**Calculated band gap, electron affinity and ionisation energy for films with (010) faces**

For 8 films with (010) faces, the band gap, electron affinity and ionisation energy were calculated with revTPSS, using VASP 6.6.1, and the results are collected in the following table. The calculations use structures that had previously been relaxed with PBEsol.

| crystal | crystal structure | film | band gap (eV) | electron affinity (eV) | ionisation energy (eV) |
|---|---|---|---|---|---|
| YTaO4(010) | P2_1/c | 4.9 Å | 4.540 | 3.090 | 7.630 |
| CsPbBr3(010) | Pnma | 6.8 Å | 3.682 | 2.213 | 5.895 |
| ZrHfO4(010) | – | 7 Å, O at the surface | 3.663 | 2.115 | 5.778 |
| SnSiO4(010) | Cmmm | 16.1 Å | 1.633 | 5.498 | 7.131 |
| HfSiO4(010) | Cmmm | 13.0 Å | 1.603 | 5.648 | 7.251 |
| SnS(010) | Pnma | 8.0 Å | 1.155 | 3.973 | 5.127 |
| In3Sb2P(010) | Imm2 | 20.1 Å | 0.322 | 4.247 | 4.569 |
| ZrHfSe2O2(010) | – | 7 Å, Se at the surface | 0.199 | 4.265 | 4.463 |

Of the crystals listed, YTaO4(010) has the largest band gap, 4.540 eV, and ZrHfSe2O2(010) the smallest, 0.199 eV. In general, a higher ionisation energy goes together with a larger band gap. Compare HfSiO4(010) with CsPbBr3(010). The ionisation energy is higher for HfSiO4(010) (7.251 eV, against 5.895 eV), while the band gap of HfSiO4(010) is smaller (1.603 eV, against 3.682 eV).